Crystals with the cubic Laves structure: density and lattice parameter a

The table covers 9 crystals with the cubic Laves structure. For each one it lists the density and lattice parameter a, as calculated in GPAW 26.7.0 with WC.

| crystal | density (g/cm³) | a (Å) |
|---|---|---|
| ZrCo2 | 8.758 | 6.820 |
| ZrIr2 | 15.881 | 7.355 |
| CaIr2 | 13.359 | 7.502 |
| YPt2 | 14.432 | 7.612 |
| LaIr2 | 15.484 | 7.657 |
| SrIr2 | 13.949 | 7.661 |
| YAl2 | 3.981 | 7.812 |
| Au2Pb | 15.625 | 7.995 |
| NaBi2 | 7.250 | 9.314 |

The lattice parameter a and the density of these crystals do not follow each other in any clear way. The largest lattice parameter a in the table belongs to NaBi2, at 9.314 Å, and the smallest to ZrCo2, at 6.820 Å.